**Calculated volume per atom and density of crystals that contain germanium**

The volume per atom and density of 10 crystals that contain germanium were obtained from HSE06 calculations run in VASP 6.6.1, and the results are tabulated here.

\begin{tabular}{lrr}
\hline
crystal & volume per atom (Å³) & density (g/cm³) \\
\hline
Mg2Ge2SbAs2P (C2) & 25.377 & 4.1 \\
Si3Ge3N8 (R3) & 10.320 & 4.8 \\
ZnCu2GeS4 (Aem2) & 18.897 & 4.3 \\
CdCu2GeS4 (P1) & 20.128 & 4.5 \\
SiGe (P-6m2) & 21.297 & 3.9 \\
MgGeO3 (Cmcm) & 9.057 & 5.3 \\
CdGeN2 (I-42d) & 13.031 & 6.8 \\
GeC (P6\_3mc) & 11.825 & 5.9 \\
BaGeF6 (R-3m) & 14.068 & 4.8 \\
ZrTi2GeO8 (Cmmm) & 10.653 & 5.0 \\
\hline
\end{tabular}

The highest density in the table, 6.8 g/cm³, was found for CdGeN2. The lowest, 3.9 g/cm³, was found for SiGe. Where the volume per atom was larger, the density was usually lower. The tendency did not hold for CdGeN2 and Si3Ge3N8. CdGeN2 had a volume per atom of 13.031 Å³ and a density of 6.8 g/cm³, while Si3Ge3N8 had 10.320 Å³ and 4.8 g/cm³, so the larger volume per atom came with the higher density. The atoms of CdGeN2 took up more room than those of Si3Ge3N8, yet CdGeN2 was the denser crystal. The reason was its higher mean atomic mass, 53.3 u compared with 29.6 u.